The surface energy and density of states near the Fermi level of films with (001) faces that contain nitrogen

The table lists the surface energy and density of states near the Fermi level of 11 films with (001) faces that contain nitrogen. All values were calculated with PBEsol in Quantum ESPRESSO.

\begin{tabular}{lrrrr}
\hline
crystal & crystal structure & film & surface energy (J/m²) & DOS within 0.2 eV of the Fermi level (states/eV per atom) \\
\hline
Zr2AlN3(001) & I4/mmm & 20.0 Å & 1.80 & 0.296 \\
ZrNb2CN2(001) & I4/mmm & 6.7 Å & 1.38 & 0.328 \\
ZrN(001) & rock salt & 20.4 Å & 1.58 & 0.345 \\
Ta4N5(001) & I4/m & 8.5 Å & 1.76 & 0.357 \\
ZrHfN2(001) & I4\_1/amd & 6.8 Å & 1.65 & 0.365 \\
TiN(001) & rock salt & 14.7 Å & 1.54 & 0.446 \\
Ti2NbCN2(001) & Immm & 4.6 Å & 2.80 & 0.447 \\
Ti3Nb2N5(001) & Immm & 22.8 Å & 2.80 & 0.457 \\
Ti4NbN5(001) & Immm & 7.5 Å & 3.01 & 0.575 \\
Hf3C2N(001) & Immm & 4.8 Å & 4.30 & 0.620 \\
Zr2N(001) & rutile & 4.9 Å & 2.38 & 0.980 \\
\hline
\end{tabular}

At the top of the range in density of states near the Fermi level stands Zr2N(001), with 0.980 states/eV per atom. At the bottom stands Zr2AlN3(001), with 0.296 states/eV per atom. The surface energy and the density of states near the Fermi level tend to rise together. A higher surface energy is mostly found with a higher density of states near the Fermi level. One exception is Zr2AlN3(001) compared with TiN(001): Zr2AlN3(001) has the higher surface energy of the two (1.80 J/m² against 1.54 J/m²), yet its density of states near the Fermi level is lower (0.296 states/eV per atom against 0.446 states/eV per atom). The same kind of deviation is also seen when Ti4NbN5(001) is compared with Zr2N(001). A higher surface energy is computed for Ti4NbN5(001) (3.01 J/m² against 2.38 J/m²). Even so, a lower density of states near the Fermi level is computed for Ti4NbN5(001) (0.575 states/eV per atom) than for Zr2N(001) (0.980 states/eV per atom).